# Films that contain oxygen: mean nearest-neighbour distance and surface energy

Below are calculated values of the mean nearest-neighbour distance and surface energy for 16 films that contain oxygen. The method throughout was rigid-ion Morse, run in LAMMPS.

```
crystal         crystal structure    film  mean nearest-neighbour distance (Å)  surface energy (J/m²)
MgZn3O4(010)                 Amm2   3.9 Å                                1.900                  3.048
TiO2(010)                    Pbcn  10.9 Å                                1.866                  1.473
MgNiO2(11-20)                R-3m   8.9 Å                                2.048                  2.038
ScAlO3(11-20)                 R3c   5.1 Å                                1.851                  2.038
GeSnO4(110)                I4_1md   9.2 Å                                1.840                  1.955
Mg3ZnO4(11-20)               P3m1   8.0 Å                                1.949                  1.253
MgZnO2(11-20)                P3m1   6.6 Å                                1.934                  1.269
SnO2(001)                    Pa-3   5.1 Å                                1.966                  2.149
ZrTiO4(001)                  C2/m  14.4 Å                                1.923                  2.493
Li2O(311)            antifluorite  13.8 Å                                1.958                  1.444
MgZn2O3(100)               Cmc2_1   9.7 Å                                1.940                  1.280
Mg2SnO4(100)                 Pbam   5.2 Å                                1.977                  1.657
MgSnO3(0001)                  R-3   4.7 Å                                1.973                  0.921
NiO(110)                rock salt   5.8 Å                                2.016                  2.054
ZrGeO4(100)                  Cmmm  13.2 Å                                1.911                  2.288
Mg4ZnO5(110)                 C2/m   5.6 Å                                1.960                  2.274
```

Of the crystals listed, MgZn3O4(010) has the highest surface energy, at 3.048 J/m², whilst MgSnO3(0001) has the lowest, at 0.921 J/m². Surface energy and mean nearest-neighbour distance do not appear to be connected in any clear way across these crystals.